### Distance to the site's neighbours and change in volume per atom for a set of point defects in crystals that contain tantalum

Here we look at 12 point defects in crystals that contain tantalum. Their distance to the site's neighbours and change in volume per atom were calculated in UPET with PET-MAD-S 1.6, and the table below shows the results.

| crystal | crystal structure | defect | mean distance to neighbours (Å) | change in volume (%) |
|---|---|---|---|---|
| TaAlO4 | Pbcn | 3.12% Cl | 2.3311 | 1.85 |
| TaWMo | I4mm | 11.1% Nb | 2.9823 | 0.49 |
| ZrTa5C6 | P-3m1 | N-doped, cell of 48 atoms | 2.3094 | -0.22 |
| TaAl3 | I4/mmm | 20% Zr | 2.8621 | 2.02 |
| TaAs2 | C2/m | 8.33% P | 2.6704 | -1.09 |
| TaZnB4 | Pmmm | 3.12% C | 1.6753 | -0.14 |
| Ta2W2Mo | I4mm | 10% Nb, +3% biaxial strain in the (001) plane | 3.0134 | 0.06 |
| Ta2Mo2CN | I-4m2 | Sb-doped, cell of 30 atoms | 2.3782 | 1.50 |
| ScTaC2 | Pmmn | 12.5% B | 2.3218 | 1.31 |
| TaNb3AsP3 | Pmm2 | 8.33% S | 2.5436 | -0.17 |
| Ta | bcc | 1.85% Y | 2.9798 | 0.82 |
| HfTa2C3 | Immm | Zr-doped, cell of 30 atoms | 2.3081 | 1.15 |

If you compare the change in volume per atom with the distance to the site's neighbours, you will not find a consistent pattern in this table. For the 3 crystals in the table that contain molybdenum, the distance to the site's neighbours averages 2.7913 Å. The other crystals have a mean distance to the site's neighbours of 2.4446 Å.